Table of density of states near the Fermi level, band gap and energy above the bulk for sheets that contain tellurium

For 13 sheets that contain tellurium, the density of states near the Fermi level, band gap and energy above the bulk were calculated with rVV10 using VASP. The results are given in the table below.

| crystal | form | DOS within 0.2 eV of the Fermi level (states/eV per atom) | band gap (eV) | energy above the bulk (J/m²) |
|---|---|---|---|---|
| B2TeC | 4 layers | 0.245 | 0.0 | 0.70 |
| CrTe2 | 2 layers | 0.630 | 0.0 | 0.62 |
| NbWTe4 | 2 layers | 0.562 | 0.0 | 0.50 |
| TaSnTe4 | 2 layers | 0.375 | 0.0 | 0.43 |
| VNi3Te8 | single layer | 0.631 | 0.0 | 0.60 |
| VCr2Te4Se2 | 2 layers | 0.541 | 0.0 | 0.55 |
| MgSiTe3 | 3 layers | 0.482 | 0.0 | 0.40 |
| Zr2TiWTe8 | single layer | 0.675 | 0.0 | 0.47 |
| Sn2TeSeS2 | single layer | 0.244 | 0.0 | 0.38 |
| SnPbTeSe2 | 2 layers | 0.422 | 0.0 | 0.53 |
| MgTiSnTe4 | single layer | 0.532 | 0.0 | 0.47 |
| GaGeSbTe4 | single layer | 0.669 | 0.0 | 0.52 |
| TiVP2Te6 | single layer | 0.628 | 0.0 | 0.41 |

No clear relation between the energy above the bulk and the density of states near the Fermi level was found in this table. With 0.70 J/m², B2TeC showed the highest energy above the bulk of all entries. At the other end, the energy above the bulk of Sn2TeSeS2 was 0.38 J/m².